A look at volume per atom, formation energy and density in crystals that contain phosphorus

Calculations with PET-OMAD-S in UPET give the volume per atom, formation energy and density of 7 crystals that contain phosphorus, collected in the table below. No calculation was needed for the mean atomic mass, which the formula determines.

| crystal | structure | mean atomic mass (u) | volume per atom (Å³) | formation energy (eV/atom) | density (g/cm³) |
|---|---|---|---|---|---|
| Ti2P4Se | P-6m2 | 42.66 | 21.994 | −0.1053 | 3.22 |
| Ga3InSbAs2P | Pm | 78.32 | 24.750 | −0.2039 | 5.25 |
| AlGa7As6P2 | Cm | 64.16 | 22.061 | −0.3438 | 4.83 |
| Al2GaAs2P | Imm2 | 50.75 | 21.960 | −0.4230 | 3.84 |
| CaHgP | P-62m | 90.55 | 21.622 | −0.6162 | 6.95 |
| ScAlP2 | R-3m | 33.47 | 17.102 | −0.8980 | 3.25 |
| Cs2AuPCl6 | P4/mmm | 70.65 | 26.550 | −1.0894 | 4.42 |

Looking at formation energy alone, Ti2P4Se leads with −0.1053 eV/atom, and Cs2AuPCl6 trails with −1.0894 eV/atom. Set side by side, the volumes per atom and formation energies in the table do not follow each other in any obvious way. Among the 3 crystals that contain gallium, the mean formation energy is −0.3236 eV/atom. For all the others it is −0.6772 eV/atom. Take Ti2P4Se and CaHgP. Their volumes per atom almost coincide at 21.994 Å³ and 21.622 Å³, but their formation energies, −0.1053 eV/atom and −0.6162 eV/atom, are clearly apart.